## Comparing mean nearest-neighbour distance, density and formation energy among crystals that contain yttrium

The following table gives calculated values for the mean nearest-neighbour distance, density and formation energy of 7 crystals that contain yttrium. The calculations were carried out in UPET with PET-MAD-S 1.6. We should point out that the mean atomic mass is simply obtained from the formula and was not calculated.

```
crystal,mean nearest-neighbour distance (Å),density (g/cm³),mean atomic mass (u),formation energy (eV/atom)
Y2PBrCl2 (Pmmm),2.74,3.56,60,-2.011
Y4P2Te3 (P-43m),2.91,4.08,89,-1.055
YSc2AlN4 (I-4m2),2.16,4.68,33,-1.767
YScAl2N4 (P2/m),2.14,4.78,30,-1.623
YGa4BN6 (P3m1),1.88,5.57,39,-0.612
YRuB (P-62m),2.53,7.30,67,-0.334
YAuPb (half-Heusler),2.94,10.41,164,-0.791
```

When we compare density and formation energy, we find that the two tend to rise together: a higher density mostly goes with a higher formation energy. The trend does not hold for YSc2AlN4 and Y4P2Te3. Although the density of YSc2AlN4 is higher (4.68 g/cm³ compared with 4.08 g/cm³), its formation energy of −1.767 eV/atom is lower than the −1.055 eV/atom of Y4P2Te3.